Below are Fermi velocities of 7 crystals of space group P3m1 that contain nitrogen, calculated with LDA (VWN) using FLEUR. The structures used here had earlier been relaxed with PBE. The mean atomic mass is not a calculated result. It follows from the formula.

\begin{tabular}{lrr}
\hline
crystal & mean Fermi velocity (×10⁵ m/s) & mean atomic mass (u) \\
\hline
AlWN2 & 2.417 & 60 \\
TiMoN2 & 2.410 & 43 \\
CrWN2 & 2.583 & 66 \\
TaNbN & 6.125 & 96 \\
WMoN2 & 3.542 & 77 \\
TaMoCN & 3.490 & 76 \\
Ga2SbN & 4.900 & 69 \\
\hline
\end{tabular}

The highest Fermi velocity in the table belongs to TaNbN, at 6.125 ×10⁵ m/s, and the lowest to TiMoN2, at 2.410 ×10⁵ m/s. As a rule, the entries with a higher Fermi velocity are also those with a higher mean atomic mass. Ga2SbN and WMoN2 go against this: Ga2SbN has the higher Fermi velocity of the two (4.900 ×10⁵ m/s against 3.542 ×10⁵ m/s), yet its mean atomic mass is lower, 69 u against 77 u. The 3 crystals that contain tungsten have a mean Fermi velocity of 2.847 ×10⁵ m/s, the others one of 4.231 ×10⁵ m/s.